### Computed density of states near the Fermi level and net spin moment per atom of films that contain cobalt

For 6 films that contain cobalt, the table reports density of states near the Fermi level and net spin moment per atom. All entries come from HSE06 calculations run in the unnamed plane-wave code. Structures used here were relaxed beforehand with r2SCAN.

| crystal | crystal structure | film | DOS within 0.2 eV of the Fermi level (states/eV per atom) | net moment per atom (μB) |
|---|---|---|---|---|
| Ta5CoMo4(110) | P4/mmm | 6.8 Å | 0.658 | 0.16 |
| CoCuSn4(101) | P4/mmm | 3.6 Å | 0.464 | 0.34 |
| Al5CoRu4(110) | P4/mmm | 4.2 Å | 0.393 | 0.33 |
| CoPt3(111) | Cu3Au type | 4.4 Å | 0.355 | 0.86 |
| TaAlCo2(110) | Heusler | 8.3 Å | 0.215 | 0.50 |
| Fe2Co3Ge(10-10) | P-3m1 | 6.9 Å | 0.182 | 1.93 |

Ta5CoMo4(110) has the highest density of states near the Fermi level in the table, at 0.658 states/eV per atom, and Fe2Co3Ge(10-10) the lowest, at 0.182 states/eV per atom. In general, a higher density of states near the Fermi level goes with a smaller net spin moment per atom in this table. Consider CoCuSn4(101) and Al5CoRu4(110). Although the density of states near the Fermi level of CoCuSn4(101) is higher (0.464 states/eV per atom against 0.393 states/eV per atom), its net spin moment per atom is larger: 0.34 μB against 0.33 μB.